Densities of states near the Fermi level across crystals of space group P-6m2

We calculate the densities of states near the Fermi level of 10 crystals of space group P-6m2 with WC, using GPAW 26.7.0, and collect the results in the table below. We use crystal structures that were previously relaxed with PBE+D3(BJ). The mean atomic mass is fixed by the formula and needs no calculation.

```
crystal	DOS within 0.2 eV of the Fermi level (states/eV per atom)	mean atomic mass (u)
ReMoSe4	0.55	99.7
TaSnSe2S2	0.42	87.0
WMoP2I2	0.64	99.3
ScNbP2Cl2	0.57	45.1
ReMoTe4	0.61	132.1
TaNbSe2S2	0.85	82.7
ReMoS4	0.56	68.4
TaWSe2S2	0.46	97.8
WMoP2Br2	0.90	83.6
ScNbSb2Cl2	0.77	75.4
```

Knowing the density of states near the Fermi level of a crystal here says little about its mean atomic mass. Separating the 3 crystals that contain niobium from the rest gives mean values of density of states near the Fermi level of 0.73 states/eV per atom and 0.59 states/eV per atom, respectively. Moving one element down its group gives the series ReMoS4 0.56 states/eV per atom, ReMoSe4 0.55 states/eV per atom, ReMoTe4 0.61 states/eV per atom, but the density of states near the Fermi level does not change in one direction.